Crystals of four elements and their volume per atom and band gap on the k-point mesh

For 10 crystals of four elements, we compute the volume per atom and band gap on the k-point mesh with PBE+U, using VASP, and collect the results in the table below. Gaps under 0.1 eV are given as zero. We do not calculate the mean atomic mass. We take it from the formula of each crystal.

```
crystal,structure,volume per atom (Å³),gap on the k-point mesh (eV),mean atomic mass (u)
MnIn2CoO6,P2_1/c,11.04,1.1,43.95
VZnCrO4,Imma,11.06,1.8,33.19
NbFe3Co2O8,C2,11.66,1.4,36.16
CaMn2PbO6,Amm2,12.07,0.0,45.31
MnCrCd2O5,Ima2,12.85,0.0,45.75
RbMnSn3O8,Cm,13.91,0.0,48.04
Ba2VTeO6,R-3m,14.96,0.8,54.92
Na2MnP2O7,Imma,15.85,2.9,22.90
Eu2ErRh2Ge2,Pbcm,22.50,0.0,117.47
CsGd2Ag3Te5,Cmcm,32.44,1.0,128.09
```

As a rule, the table shows a smaller band gap on the k-point mesh for crystals whose mean atomic mass is higher. The trend breaks for CsGd2Ag3Te5 and CaMn2PbO6. Although the mean atomic mass of CsGd2Ag3Te5 is higher (128.09 u, compared with 45.31 u for CaMn2PbO6), the band gap on the k-point mesh of CsGd2Ag3Te5 is larger (1.0 eV, compared with 0.0 eV).